## Computed ionisation energy, electron affinity and band gap of films with (110) faces that contain sulfur

The table lists 9 films with (110) faces that contain sulfur with their ionisation energy, electron affinity and band gap. We calculated these values with HSE06@PBE, using GPAW 26.7.0. Before computing these properties, we relaxed each structure with PBEsol.

| crystal | crystal structure | film | ionisation energy (eV) | electron affinity (eV) | band gap (eV) |
|---|---|---|---|---|---|
| CdS(110) | zinc blende | 10.3 Å | 6.60 | 4.12 | 2.48 |
| SnSeS(110) | – | 8 Å, S at the surface | 6.35 | 4.87 | 1.48 |
| Cd2TeS(110) | – | 9 Å, S at the surface | 5.95 | 4.26 | 1.69 |
| Li2S(110) | antifluorite | 4.0 Å | 5.93 | 1.62 | 4.31 |
| Hg3SeS2(110) | – | 12 Å, Se at the surface | 5.80 | 4.76 | 1.03 |
| SrSnS2(110) | – | 8 Å, Sn at the surface | 5.65 | 3.89 | 1.76 |
| RbInS2(110) | I-42d | 7.8 Å | 5.57 | 2.47 | 3.10 |
| NaLaS2(110) | I4_1/amd | 8.1 Å | 5.33 | 1.71 | 3.62 |
| GeSnSeS(110) | Pmc2_1 | 14.6 Å | 5.04 | 3.74 | 1.30 |

Li2S(110) has the largest band gap in the table, at 4.31 eV. Hg3SeS2(110) has the smallest, at 1.03 eV. In most cases, the crystals with a larger band gap have a smaller electron affinity.

An exception appears for CdS(110) and GeSnSeS(110). Their band gaps are 2.48 eV and 1.30 eV, so the band gap of CdS(110) is larger. Their electron affinities are 4.12 eV and 3.74 eV, so the electron affinity of CdS(110) is larger. The 3 crystals that contain selenium have a mean band gap of 1.27 eV. The remaining crystals average 2.83 eV.